Each row of the table is one of 10 crystals that contain zinc. The columns give maximum zone-centre phonon frequency without LO shift, transverse speed of sound and minimum optical phonon frequency, calculated with PET-OMat-S and the program UPET.

| crystal | structure | max. phonon at Γ, no LO shift (cm⁻¹) | transverse speed of sound (km/s) | min. optical phonon at Γ (cm⁻¹) |
|---|---|---|---|---|
| ZnCo4Pb | P-6m2 | 253.11 | 1.672 | -91 |
| Zn2CdHgTe4 | Cm | 162.98 | 1.640 | 22 |
| ZnSnSbP | Pmm2 | 275.28 | 2.253 | 58 |
| ZnHg5Se5S | Pm | 233.79 | 1.479 | 18 |
| Zn2Cd3TeS4 | I-4m2 | 282.46 | 2.021 | 31 |
| ZnGeN2 | R3m | 732.37 | 3.681 | 122 |
| Mg3ZnO4 | Pm-3m | 503.41 | 4.888 | 179 |
| YZnSi | P-62m | 294.53 | 2.595 | 100 |
| LaZnFeO4 | R3m | 634.71 | 2.803 | 87 |
| ZnAg2SiTe4 | I-4 | 321.14 | 1.691 | 27 |

- Compare any two crystals in the table. In most cases, the one with the higher transverse speed of sound also has the higher minimum optical phonon frequency.
- An example against the trend is ZnCo4Pb compared with Zn2CdHgTe4. With 1.672 km/s against 1.640 km/s, ZnCo4Pb has the higher transverse speed of sound. Its minimum optical phonon frequency, however, is lower: -91 cm⁻¹ against 22 cm⁻¹.
- For ZnCo4Pb and Zn2CdHgTe4, the transverse speed of sound is almost the same, at 1.672 km/s and 1.640 km/s. The minimum optical phonon frequency is clearly different. It is -91 cm⁻¹ for ZnCo4Pb and 22 cm⁻¹ for Zn2CdHgTe4.

Look at the signs of the phonon frequencies in the table. A negative value marks an imaginary frequency. Such a frequency tells us that this form of the structure is not stable.